Results for films with (110) faces, surface energy and density of states near the Fermi level

For 17 films with (110) faces, surface energy and density of states near the Fermi level were computed with PBE, using Quantum ESPRESSO 7.5, and are collected below.

```
crystal         crystal structure    film  surface energy (J/m²)  DOS within 0.2 eV of the Fermi level (states/eV per atom)
HfC(110)                rock salt   6.6 Å                    3.5                                                      0.245
NbW6(110)                    C2/m   8.8 Å                    3.4                                                      0.737
Ru(110)                       fcc   6.7 Å                    2.8                                                      1.237
NiMo(110)                  P4/nmm  11.1 Å                    2.2                                                      1.294
HfTiSi4(110)                 F222   6.4 Å                    2.1                                                      0.468
Ti2Zn(110)                 I4/mmm   6.4 Å                    1.9                                                      1.613
WMoSi2Ge2(110)               C2/m   6.1 Å                    1.8                                                      0.674
Hf2CuPt(110)               P4/mmm   9.4 Å                    1.6                                                      0.946
HfTiCN(110)                P4/mmm   4.5 Å                    1.5                                                      0.323
Al3Rh(110)                 P4/mmm  10.1 Å                    1.5                                                      0.607
MgRh(110)               CsCl type   4.4 Å                    1.5                                                      1.595
ScVGe4(110)                  F222   6.6 Å                    1.1                                                      0.607
YPdGe(110)           half-Heusler   4.5 Å                    1.0                                                      0.911
LiPd2Sb(110)              Heusler   9.0 Å                    0.7                                                      0.509
LaHg(110)               CsCl type  11.1 Å                    0.7                                                      1.361
MgHf2IN3(110)              P4/mmm  11.2 Å                    0.5                                                      0.291
PdSe2(110)                   Pa-3   8.8 Å                    0.5                                                      0.570
```

Knowing the surface energy of a crystal here says little about its density of states near the Fermi level. Ti2Zn(110) has the highest density of states near the Fermi level of the set, 1.613 states/eV per atom, while the lowest density of states near the Fermi level is that of HfC(110), 0.245 states/eV per atom.